**Net spin moments per atom across crystals that contain antimony**

We ran WC in FLEUR on 14 crystals that contain antimony. What came out is the net spin moments per atom you see in the table. One thing to know: the crystal structures came from an earlier relaxation with PBE. The mean atomic mass isn't a calculated result. It follows straight from the formula.

| crystal | structure | net moment per atom (μB) | mean atomic mass (u) |
|---|---|---|---|
| VNi2Sb | Heusler | 0.40 | 72.5 |
| MnNi2Sb | Heusler | 1.00 | 73.5 |
| MnNiSb | half-Heusler | 1.33 | 78.5 |
| MnCuSb | I-4m2 | 0.00 | 80.1 |
| MnCuSb | half-Heusler | 1.45 | 80.1 |
| CrSb | NiAs type | 1.38 | 86.9 |
| Nd2SbO2 | I4/mmm | 1.22 | 88.4 |
| EuMg2Sb2 | P-3m1 | 1.40 | 88.8 |
| MnPdSb | half-Heusler | 1.36 | 94.4 |
| GdMn2Sb2 | P-3m1 | 3.01 | 102.1 |
| Ni2WSb | Heusler | 0.00 | 105.7 |
| Fe3Pt3SbAs2 | P-62m | 0.90 | 113.8 |
| PrSbTe | P4/nmm | 0.63 | 130.1 |
| InCoAu2Sb | P3m1 | 0.31 | 137.9 |

The net spin moment per atom doesn't tell you much about the mean atomic mass here. They aren't related in any clear way.